## Table of calculated density of states near the Fermi level, band gap and mean nearest-neighbour distance for crystals with the rock-salt structure

For 7 crystals with the rock-salt structure, the density of states near the Fermi level, band gap and mean nearest-neighbour distance were calculated with r2SCAN+SOC. The calculations were performed with VASP 6.6.1, and the results are collected in the table. Unlike the other columns, the mean atomic mass is not obtained from the calculations but from the formula of each crystal.

```
crystal  DOS within 0.2 eV of the Fermi level (states/eV per atom)  band gap (eV)  mean atomic mass (u)  mean nearest-neighbour distance (Å)
YBi                                                           0.14            0.0                   149                                3.157
TiN                                                           0.41            0.0                    31                                2.120
YSe                                                           0.49            0.0                    84                                2.880
HfN                                                           0.29            0.0                    96                                2.256
YSb                                                           0.11            0.0                   105                                3.105
ZrN                                                           0.32            0.0                    53                                2.294
AuBr                                                          0.34            0.0                   138                                2.867
```

In general, a larger mean nearest-neighbour distance is accompanied by a higher mean atomic mass. Counter to this tendency, the mean atomic mass of YSe (84 u) is lower than that of HfN (96 u), even though the mean nearest-neighbour distance of YSe is larger (2.880 Å vs 2.256 Å).